# Crystals of four elements, with calculated density of states near the Fermi level, maximum atomic spin moment and degree of spin polarisation near the Fermi level

Listed here are 11 crystals of four elements together with their density of states near the Fermi level, maximum atomic spin moment and degree of spin polarisation near the Fermi level. The values were computed with PBE in SIESTA 5.4.2. Structural relaxation had been carried out earlier with PBEsol, not with the method of these calculations.

```
crystal     structure  DOS within 0.2 eV of the Fermi level (states/eV per atom)  max. spin moment of an atom (μB)  degree of spin polarisation (%)
VCdSeO2        P4/mmm                                                       0.30                              0.90                             79.6
RbVCuN2         P-4m2                                                       0.35                              0.95                             70.5
VNiSiGe        Pmn2_1                                                       0.42                              0.80                             19.2
Ca2FeMoSi2      P-4m2                                                       0.62                              2.32                             30.8
MnCrB7C            Pm                                                       0.28                              0.51                              0.4
CaHfFe2O6         R32                                                       0.46                              2.59                             75.9
MnAl2FePt4       R-3m                                                       0.68                              3.74                             40.4
Sr2TiRuO6        I4/m                                                       0.25                              1.29                             66.3
LaCoAgSi2       I-4m2                                                       0.72                              1.04                             42.6
Cr2GaCuSe6         R3                                                       0.34                              2.76                             53.1
LaCoCuSi2       I-4m2                                                       0.69                              0.63                             27.4
```

The highest density of states near the Fermi level in the table is that of LaCoAgSi2, at 0.72 states/eV per atom, and the lowest is that of Sr2TiRuO6, at 0.25 states/eV per atom. In this table the degree of spin polarisation near the Fermi level and the density of states near the Fermi level show no clear relation. A mean density of states near the Fermi level of 0.61 states/eV per atom is found for the 4 crystals that contain silicon, and one of 0.38 states/eV per atom for the others. The calculations do not establish that every one of these crystals can be produced. Some of them exist only on paper.